Calculated maximum shift of a host atom and defect formation energy for 10 point defects in crystals that contain arsenic (PBEsol, GPAW).

| crystal | crystal structure | defect | max. shift of a host atom (Å) | defect formation energy (eV) |
|---|---|---|---|---|
| B12BiSb2As3P6 | Pm | B vacancy (site 4 of 9), cell of 23 atoms | 0.383 | 1.18 |
| Al4GaAs5 | Imm2 | As vacancy (next to 4 Al), cell of 29 atoms | 0.421 | 3.85 |
| As2Se3 | – | As vacancy, sheet, cell of 29 atoms | 0.925 | 1.28 |
| GaB2As3 | P3m1 | Li interstitial, cell of 25 atoms | 0.119 | 0.98 |
| In2AsP | P-4m2 | As vacancy, cell of 31 atoms | 0.469 | 2.46 |
| Cu3AgAs4S4 | Pm | S vacancy (site 2 of 4), cell of 23 atoms | 1.023 | 2.14 |
| InAs | zinc blende | Cu interstitial, cell of 33 atoms | 0.044 | 1.50 |
| Ti2GaAs3 | P-6m2 | Ti vacancy, cell of 23 atoms | 0.403 | 2.53 |
| Al2AsP | P3m1 | As interstitial, cell of 37 atoms | 1.174 | 2.87 |
| AlAs | wurtzite | Al interstitial, cell of 49 atoms | 0.103 | 3.63 |

The largest maximum shift of a host atom in the table is that of the As interstitial in Al2AsP (1.174 Å), the smallest that of the Cu interstitial in InAs (0.044 Å). Sorting by maximum shift of a host atom does not put the defect formation energy in any recognisable order. Note on defects: neutral, and energies for atoms swapped with the pure elements.